# Calculated band gap, mean nearest-neighbour distance and formation energy of crystals that contain calcium

This table holds calculated band gap, mean nearest-neighbour distance and formation energy for 17 crystals that contain calcium. The method is PBEsol, the program Quantum ESPRESSO. Mean atomic masses are taken from the formulas, not from the calculations.

```
crystal               band gap (eV)  mean nearest-neighbour distance (Å)  formation energy (eV/atom)  mean atomic mass (u)
Ca3Li (Cu3Au type)              0.0                                 3.71                       0.058                  31.8
Ca2SbBr (P-6m2)                 1.2                                 3.02                      -1.332                  70.5
Ba2Ca2BiSbS (I4mm)              0.4                                 2.99                      -1.378                 102.5
Sr2Ca2Sb2O (Imm2)               0.8                                 2.75                      -1.636                  73.6
CaMgAsBr (Pmm2)                 1.0                                 2.67                      -1.051                  54.8
Ca3PN (Pnma)                    1.2                                 2.49                      -1.140                  33.0
Ca2PbN2 (I4/mmm)                0.0                                 2.26                      -0.511                  63.1
CaZnSO (Pmm2)                   1.8                                 2.25                      -1.567                  38.4
CaZrHfPbO6 (I-4)                3.3                                 2.16                      -2.990                  61.3
BaCaPdO3 (C2/c)                 0.0                                 2.16                      -2.030                  55.3
BaSr2CaZr4O12 (Imm2)            3.5                                 2.14                      -3.338                  45.5
SrCaTiNbO6 (Pmmm)               0.0                                 2.12                      -3.078                  36.4
CaSnO3 (I4/mcm)                 2.3                                 2.12                      -2.286                  41.4
SrCaScReO6 (F-43m)              0.0                                 2.11                      -2.724                  45.5
CaSnO3 (R-3)                    3.1                                 2.11                      -2.359                  41.4
Ca2HgPdO4 (P4/mmm)              0.0                                 2.10                      -1.459                  56.4
CaHfAl2O6 (Imm2)                4.2                                 1.94                      -3.215                  36.9
```

Of all entries, Ca3Li has the largest mean nearest-neighbour distance (3.71 Å) and CaHfAl2O6 the smallest (1.94 Å). Mean nearest-neighbour distance and formation energy tend to rise together, with a larger mean nearest-neighbour distance mostly paired with a higher formation energy. Compare CaZrHfPbO6 with Ca2HgPdO4: mean nearest-neighbour distance 2.16 Å against 2.10 Å, formation energy -2.990 eV/atom against -1.459 eV/atom. The mean nearest-neighbour distance of CaZrHfPbO6 is larger, and still its formation energy is lower. Similar mean nearest-neighbour distance does not mean similar formation energy: SrCaTiNbO6 and Ca2HgPdO4 have 2.12 Å and 2.10 Å, but -3.078 eV/atom and -1.459 eV/atom.